Computed values for films with (110) faces: surface energy and mean nearest-neighbour distance

For 14 films with (110) faces, the surface energy and mean nearest-neighbour distance were calculated with PET-OMat-S, using UPET, and are collected in the table below.

| crystal | crystal structure | film | surface energy (J/m²) | mean nearest-neighbour distance (Å) |
|---|---|---|---|---|
| HfWTe8(110) | P422 | 14.0 Å | 0.1 | 2.84 |
| Cs3K2Cl5(110) | P4/mmm | 5.7 Å | 0.1 | 3.32 |
| ZnS(110) | zinc blende | 3.8 Å | 0.3 | 2.27 |
| SrEuO2(110) | P4/mmm | 7.7 Å | 0.4 | 2.51 |
| GaCuS2(110) | I-42d | 9.4 Å | 0.4 | 2.26 |
| Al3InCu2(110) | Fmm2 | 6.5 Å | 0.9 | 2.56 |
| MnZnPd2(110) | Pmmm | 6.7 Å | 1.2 | 2.64 |
| Sc6As2S(110) | C2/m | 3.5 Å | 1.3 | 2.58 |
| Al5Ni4Pt(110) | P4/mmm | 6.1 Å | 1.4 | 2.48 |
| ZnNi(110) | P4/mmm | 5.7 Å | 1.6 | 2.48 |
| WSiGe(110) | I4mm | 9.2 Å | 1.7 | 2.57 |
| FeCoPt2(110) | Pmmm | 6.6 Å | 1.7 | 2.60 |
| Al2NiRu(110) | P4/mmm | 12.6 Å | 1.9 | 2.52 |
| MnFeNi2(110) | Pmmm | 8.3 Å | 1.9 | 2.42 |

Sorting the crystals by surface energy leaves the mean nearest-neighbour distance without any clear order, so the two appear unrelated in this set. With 3.32 Å, the mean nearest-neighbour distance of Cs3K2Cl5(110) is the largest in the table. The mean nearest-neighbour distance of GaCuS2(110), 2.26 Å, is the smallest.